Below you will find surface energy and work function of 16 films with (001) faces. The numbers come from PBEsol calculations run in Quantum ESPRESSO 7.5.

```
crystal,crystal structure,film,surface energy (J/m²),work function (eV)
Pd(001),fcc,11.6 Å,1.920,5.2
MnAu2(001),I4/mmm,12.9 Å,1.629,4.9
PdSe2(001),Pa-3,9.3 Å,0.355,4.8
WMo2(001),Fmmm,6.7 Å,3.241,4.8
CoSi(001),P2_13,4.4 Å,2.209,4.7
GaN(001),rock salt,6.3 Å,1.052,4.7
RuSbTe(001),P2_1/c,9.1 Å,1.000,4.7
NbWSi4(001),I4_1/amd,16.0 Å,2.423,4.3
ZrSi2(001),Cmcm,3.7 Å,1.808,4.2
CrMoSi2(001),P2_1,9.4 Å,2.502,4.2
Mn2Fe3(001),C2/m,13.3 Å,3.019,4.1
AuSn4(001),Ccce,6.5 Å,0.584,4.1
In(001),I4/mmm,8.6 Å,0.558,4.1
Fe(001),bcc,12.9 Å,2.984,4.1
NaTl(001),Fd-3m,9.3 Å,0.422,2.9
Ba2CuO3(001),Immm,19.5 Å,0.475,1.7
```

There is no obvious pattern connecting surface energy with work function in the table. The surface energy is highest for WMo2(001), at 3.241 J/m², and lowest for PdSe2(001), at 0.355 J/m².